**Crystals of space group P-6m2: calculated density, minimum direct gap and formation energy**

The density, minimum direct gap and formation energy given here for 11 crystals of space group P-6m2 were obtained by calculation, with PBEsol as the method and the unnamed code as the code.

| crystal | density (g/cm³) | minimum direct gap (eV) | formation energy (eV/atom) |
|---|---|---|---|
| CaLa3As3S | 4.594 | 0.781 | -1.3136 |
| Sc2GaN3 | 4.484 | 0.838 | -1.3374 |
| Y2BeAs2Te | 4.484 | 1.428 | -0.8024 |
| BaP | 4.335 | 0.420 | -0.9853 |
| NaBiS2 | 4.212 | 1.719 | -0.4456 |
| Mg2ZnO3 | 4.026 | 2.358 | -2.2748 |
| RbSrCO3F | 3.655 | 4.242 | -2.4865 |
| Na3I2Br | 3.607 | 3.119 | -1.4668 |
| K3Li3Bi2 | 3.462 | 0.248 | -0.3009 |
| HfGeO4 | 3.456 | 4.447 | -2.4202 |
| GeSnO4 | 2.868 | 2.008 | -1.3684 |

Looking at the minimum direct gap column, HfGeO4 stands at the top with 4.447 eV, whereas K3Li3Bi2, at 0.248 eV, has the smallest minimum direct gap of the table. For most pairs of crystals in the table, the one whose minimum direct gap is larger has the lower formation energy. Not every pair fits the tendency. The minimum direct gap of NaBiS2 (1.719 eV) is larger than that of CaLa3As3S (0.781 eV), but the formation energy of NaBiS2, -0.4456 eV/atom, is higher than the -1.3136 eV/atom found for CaLa3As3S. The 4 crystals that contain oxygen have a mean minimum direct gap of 3.264 eV, while the remaining crystals average 1.222 eV.